The table below lists the ionisation energy, band gap and electron affinity of 10 films with (110) faces, as calculated with PBEsol in CP2K 2026.2.

```
crystal         crystal structure                    film  ionisation energy (eV)  band gap (eV)  electron affinity (eV)
CsRbCl2(110)               P4/mmm                   6.7 Å                   5.735          4.624                   1.111
Na2PtH6(110)                Fm-3m                   5.1 Å                   5.955          4.097                   1.858
SiC(110)              zinc blende         9.2 Å, H-capped                   4.971          1.968                   3.004
SrC2(110)                  I4/mmm                   8.7 Å                   4.600          1.541                   3.059
Ba2LiReO6(110)              Fm-3m                   5.7 Å                   5.410          2.211                   3.199
SiGe(110)             zinc blende        17.7 Å, H-capped                   4.449          0.831                   3.618
InSb(110)                       –  9 Å, Sb at the surface                   4.449          0.662                   3.787
AlAs(110)                       –  8 Å, As at the surface                   5.428          1.024                   4.404
InN(110)              zinc blende                  10.6 Å                   5.234          0.420                   4.814
TiSnS4(110)                  Imma                   5.0 Å                   6.075          0.707                   5.368
```

Crystals with a larger electron affinity are generally found to have a smaller band gap, although the trend is not followed in every case. An exception to this is found in Ba2LiReO6(110) and SiC(110). The electron affinity of Ba2LiReO6(110) is larger (3.199 eV against 3.004 eV), yet its band gap is larger, at 2.211 eV compared with 1.968 eV. At one end of the range lies CsRbCl2(110), whose band gap of 4.624 eV is the largest in the table. At the other end lies InN(110), with 0.420 eV.